**Crystals of space group P2_1/m that contain antimony: calculated lattice parameter b, volume per atom and density**

Calculations with r2SCAN in the unnamed plane-wave code provided the lattice parameter b, volume per atom and density of 9 crystals of space group P2_1/m that contain antimony, which are listed in the table below. The mean atomic mass requires no calculation, since it is determined by the formula alone.

```
crystal	b (Å)	volume per atom (Å³)	mean atomic mass (u)	density (g/cm³)
BiSb	4.440	34.400	165	7.98
InAu2Sb	5.692	22.473	158	11.65
BaSb2	4.412	36.209	127	5.82
Sb2Te2Se	4.224	32.761	116	5.86
Sb2Te2S	4.182	32.542	106	5.42
CaSb2	4.202	29.410	95	5.34
NaLiSb2Se4	5.757	25.393	74	4.82
LiSbSe2	5.727	24.702	72	4.82
LiSbS2	5.484	21.977	48	3.64
```

A crystal with a higher mean atomic mass usually also has a higher density, with some exceptions. BiSb and InAu2Sb run against this tendency. BiSb has the higher mean atomic mass of the two (165 u and 158 u), while its density is lower (7.98 g/cm³ and 11.65 g/cm³). Density equals mean atomic mass over volume per atom, so the larger volume per atom of BiSb, 34.400 Å³ against 22.473 Å³ for InAu2Sb, makes it the less dense crystal despite its heavier atoms. Averaged over the 3 crystals that contain lithium, the density is 4.43 g/cm³. For the remaining crystals the mean is 7.01 g/cm³.